We compute the degree of spin polarisation near the Fermi level and net spin moment per atom of 9 crystals that contain iron with revPBE, using FLEUR MaX-R8.1, and collect the results in the table. Before these calculations, we relax the crystal structures with PBE.

| crystal | degree of spin polarisation (%) | net moment per atom (μB) |
|---|---|---|
| LaFeS3 (cubic perovskite) | 69.14 | 0.57 |
| FeNiPt2 (Pmmm) | 49.41 | 1.09 |
| Fe2Ni3Pt3 (Cmmm) | 54.56 | 1.22 |
| FeNi (P3m1) | 60.57 | 1.62 |
| Fe3Si (Pm-3n) | 10.49 | 1.63 |
| Fe3NiPdPt (Pmm2) | 47.08 | 1.66 |
| MnFeCo6 (P4/mmm) | 23.10 | 1.77 |
| Fe3Co2Pt (Cmmm) | 70.91 | 2.05 |
| Fe3Co2Pd (Cmmm) | 71.85 | 2.08 |

- Fe3Co2Pd shows the largest net spin moment per atom in the table (2.08 μB), while LaFeS3 shows the smallest (0.57 μB).
- We find no clear link between the net spin moment per atom and the degree of spin polarisation near the Fermi level in this set.
- Averaged over the 3 crystals that contain cobalt, the net spin moment per atom comes to 1.97 μB, against 1.30 μB for the rest.
- A net spin moment per atom of 1.63 μB for Fe3Si and 1.66 μB for Fe3NiPdPt puts the two close together, but the degree of spin polarisation near the Fermi level sets them apart: 10.49 % against 47.08 %.